The table below lists the maximum gap near the Fermi level, change in volume per atom and distance to the site's neighbours of 9 point defects in crystals that contain titanium, calculated with PBEsol in VASP.

```
crystal    crystal structure                      defect  max. gap near the Fermi level (eV)  change in volume (%)  mean distance to neighbours (Å)
PbTiO3                  P4mm                    16.7% Cl                                1.92                11.661                            2.406
BaSrTi2O6                R3m                    12.5% Bi                                0.82                 4.417                            2.165
Ti3SiO8                P-4m2  As-doped, cell of 24 atoms                                1.27                 4.033                            2.388
SrTiO3                I4/mcm                     16.7% N                                0.77                 1.903                            1.991
TiSiO4                  Cmmm                      25% Al                                1.27                 1.657                            1.910
BaTiO3                  Amm2                     16.7% H                                2.13                 0.187                            2.168
TiCd2SnO6                 R3  In-doped, cell of 40 atoms                                1.98                 0.163                            2.224
TiSiN2O                   Cm                       25% F                                2.02                −0.591                            1.933
ZrTi3O8                   Pm   V-doped, cell of 24 atoms                                2.67                −0.950                            1.860
```

- Among these crystals, the largest maximum gap near the Fermi level belongs to V-doped ZrTi3O8, at 2.67 eV, and the smallest to SrTiO3 with 16.7% N, at 0.77 eV.
- Across the table, change in volume per atom and maximum gap near the Fermi level tend to move in opposite directions: where the change in volume per atom is larger, the maximum gap near the Fermi level is mostly smaller.
- For PbTiO3 with 16.7% Cl and SrTiO3 with 16.7% N, the tendency is reversed. Although PbTiO3 with 16.7% Cl has the larger change in volume per atom (11.661 % against 1.903 %), its maximum gap near the Fermi level of 1.92 eV is larger than that of SrTiO3 with 16.7% N, 0.77 eV.